**Debye temperature and volume per atom of crystals of four elements**

The calculations used PET-OMAD-S in UPET and cover 10 crystals of four elements. For each, the table gives the Debye temperature and volume per atom.

```
crystal,structure,elastic Debye temperature (K),volume per atom (Å³)
Cd2Hg6SeS7,Cm,161.4,25.6
SnPb6Te6Se,R3m,166.8,32.4
In7SbAs5P,R3m,229.5,28.7
Nb3Cu2TeS6,Amm2,326.6,18.3
Ga2CuPS2,I-4m2,361.7,18.9
AlGaAsN,P222_1,433.4,16.1
Sc6InSnB2,Fm-3m,446.0,19.7
TiAlWC,P6_3mc,511.7,13.2
Al2GaIn2N5,I-4m2,527.9,12.5
Ti2VCN2,Imm2,863.0,9.2
```

Across the table, the volume per atom spans from 9.2 Å³ for Ti2VCN2 up to 32.4 Å³ for SnPb6Te6Se. In most cases, the crystals with the higher Debye temperature have the smaller volume per atom. The tendency does not hold for Sc6InSnB2 and Nb3Cu2TeS6. Although Sc6InSnB2 has a higher Debye temperature, 446.0 K compared with 326.6 K, its volume per atom of 19.7 Å³ is larger than the 18.3 Å³ of Nb3Cu2TeS6. Separating the 3 crystals that contain nitrogen from the rest gives mean volume per atom values of 12.6 Å³ and 22.4 Å³, respectively.